### Films that contain zinc: surface energy and band gap

Here are 8 films that contain zinc with their surface energy and band gap, all calculated with PBEsol in Quantum ESPRESSO.

| crystal | crystal structure | film | surface energy (J/m²) | band gap (eV) |
|---|---|---|---|---|
| ZnNi2Cu(110) | Heusler | 6.0 Å | 2.04 | 0.000 |
| ZnNi(110) | P4/mmm | 7.5 Å | 1.96 | 0.000 |
| ZnCu2Hg(110) | Pmmm | 8.6 Å | 1.04 | 0.000 |
| MgZn2CdO4(010) | Cm | 6.7 Å | 0.98 | 1.441 |
| BaZnAsF(100) | P4/nmm | 6.3 Å | 0.68 | 0.616 |
| ZnTe(110) | zinc blende | 13.0 Å | 0.34 | 1.675 |
| MgZnTe2(11-20) | R3m | 11.0 Å | 0.33 | 1.919 |
| Zn3Cd2Te2S3(11-20) | R3m | 8.2 Å | 0.21 | 1.560 |

ZnNi2Cu(110) has the highest surface energy in the table, 2.04 J/m², and Zn3Cd2Te2S3(11-20) the lowest, 0.21 J/m². On the whole, the band gap falls as the surface energy rises: where the surface energy is higher, the band gap tends to be smaller. Compare MgZn2CdO4(010) with BaZnAsF(100). The surface energy is 0.98 J/m² for MgZn2CdO4(010) and 0.68 J/m² for BaZnAsF(100). The band gap is 1.441 eV and 0.616 eV. So MgZn2CdO4(010) has the higher surface energy and yet the larger band gap. Averaged over the crystals that contain tellurium, 3 in all, the surface energy is 0.29 J/m². For the rest it is 1.34 J/m².